### Calculated band gap, density of states near the Fermi level and formation energy of crystals of space group P-3m1 that contain oxygen

For this report I calculated the band gap, density of states near the Fermi level and formation energy of 7 crystals of space group P-3m1 that contain oxygen, using PBE in SIESTA, and the results are gathered in the table below. It should be said that the mean atomic mass is taken from the formula and is not an output of the calculations.

| crystal | mean atomic mass (u) | band gap (eV) | DOS within 0.2 eV of the Fermi level (states/eV per atom) | formation energy (eV/atom) |
|---|---|---|---|---|
| Cu2GeSnO4 | 47.8 | 0.000 | 0.3 | -0.7830 |
| Zr2NbO6 | 41.3 | 0.000 | 0.7 | -3.0422 |
| Cu2GePbO4 | 58.9 | 0.000 | 0.4 | -0.6816 |
| BaCu2GeO4 | 50.1 | 0.000 | 0.7 | -1.0177 |
| ZnCu2SiO4 | 35.6 | 0.000 | 0.4 | -0.9816 |
| SrNbAl2O6 | 33.0 | 0.000 | 0.5 | -2.7542 |
| GaInFe2O6 | 39.2 | 0.000 | 0.5 | -1.3859 |

The data suggest that the density of states near the Fermi level tends to decrease as the formation energy increases, even if not every crystal follows this. BaCu2GeO4 and SrNbAl2O6 are a case where the tendency fails, since BaCu2GeO4 has the higher formation energy (-1.0177 eV/atom compared with -2.7542 eV/atom) but a density of states near the Fermi level that is higher (0.7 states/eV per atom compared with 0.5 states/eV per atom). The mean formation energy is -0.8660 eV/atom for the 4 crystals that contain copper and -2.3941 eV/atom for all the others. Of the crystals in the table, Cu2GePbO4 has the highest formation energy (-0.6816 eV/atom) and Zr2NbO6 has the lowest formation energy (-3.0422 eV/atom).